Volume per atom and density, computed for crystals of three elements

Values of volume per atom and density for 14 crystals of three elements are given below. They were computed with VASP using HSE03. The mean atomic mass is not a calculated result. It follows from the chemical formula.

| crystal | structure | volume per atom (Å³) | mean atomic mass (u) | density (g/cm³) |
|---|---|---|---|---|
| HfSiO4 | I4_1/amd | 10.673 | 45.1 | 7.0 |
| Zr2CN | P4/mmm | 12.401 | 52.1 | 7.0 |
| AlAgO2 | P3m1 | 10.704 | 41.7 | 6.5 |
| AlAgTe2 | P3m1 | 26.932 | 97.5 | 6.0 |
| AlAgSe2 | P3m1 | 21.436 | 73.2 | 5.7 |
| CuBiS2 | I-42d | 24.754 | 84.2 | 5.6 |
| Sc3InN4 | Cmmm | 11.684 | 38.2 | 5.4 |
| Sc3GaN4 | Cmmm | 10.938 | 32.6 | 4.9 |
| CuInS2 | I-42d | 21.638 | 60.6 | 4.7 |
| AlAgS2 | P3m1 | 18.373 | 49.7 | 4.5 |
| HfSiS4 | I4_1/amd | 20.663 | 55.8 | 4.5 |
| Sc3AlN4 | Cmmm | 10.645 | 27.2 | 4.2 |
| Ca3GeO | Pm-3m | 21.119 | 41.8 | 3.3 |
| Ca3SiO | Pm-3m | 20.893 | 32.9 | 2.6 |

The data show a general tendency for volume per atom to increase as mean atomic mass increases. One exception: mean atomic mass is 45.1 u for HfSiO4 and 32.9 u for Ca3SiO, while volume per atom is 10.673 Å³ for HfSiO4 and 20.893 Å³ for Ca3SiO, so the volume per atom of HfSiO4 is smaller despite its higher mean atomic mass.

Likewise, Zr2CN (mean atomic mass 52.1 u, volume per atom 12.401 Å³) and Ca3GeO (mean atomic mass 41.8 u, volume per atom 21.119 Å³) do not follow the tendency: Zr2CN has the higher mean atomic mass, but its volume per atom is smaller. Volume per atom ranges from 10.645 Å³ for Sc3AlN4 to 26.932 Å³ for AlAgTe2.